**Computed electron affinity, ionisation energy and band gap of selected films with (010) faces**

We computed the electron affinity, ionisation energy and band gap of 10 films with (010) faces with HSEsol in the unnamed code. The values are listed below. The geometries entering these calculations come from a prior relaxation with PBEsol.

| crystal | crystal structure | film | electron affinity (eV) | ionisation energy (eV) | band gap (eV) |
|---|---|---|---|---|---|
| NaLi2Sc3N3Cl3(010) | Cm | 15.0 Å | 1.74 | 5.6 | 3.9 |
| NbAlO4(010) | Pnc2 | 6.9 Å | 4.44 | 8.7 | 4.3 |
| ZrTiPb2O6(010) | Amm2 | 8.0 Å | 2.43 | 6.2 | 3.8 |
| HfTiO4(010) | Pc | 14.8 Å | 3.86 | 8.4 | 4.6 |
| TiPtSi(010) | Pnma | 3.8 Å | 4.37 | 4.6 | 0.2 |
| GaIn2Sb2As(010) | Imm2 | 13.3 Å | 4.24 | 4.8 | 0.6 |
| VTlO3(010) | Pbcm | 21.9 Å | 3.93 | 7.8 | 3.8 |
| YScN2(010) | C2/m | 6.6 Å | 1.62 | 3.5 | 1.9 |
| BaSrZn2S2O2(010) | Amm2 | 5.8 Å | 2.31 | 5.5 | 3.2 |
| Na2Ag3Cl5(010) | C2/m | 7.9 Å | 2.87 | 6.2 | 3.4 |

In most cases, a higher ionisation energy goes together with a larger band gap. The trend does not hold for ZrTiPb2O6(010) and NaLi2Sc3N3Cl3(010). Although ZrTiPb2O6(010) has the higher ionisation energy of the two (6.2 eV against 5.6 eV), its band gap is smaller than that of NaLi2Sc3N3Cl3(010) (3.8 eV against 3.9 eV). The mean band gap is 3.9 eV for the 5 crystals that contain oxygen and 2.0 eV for all other entries.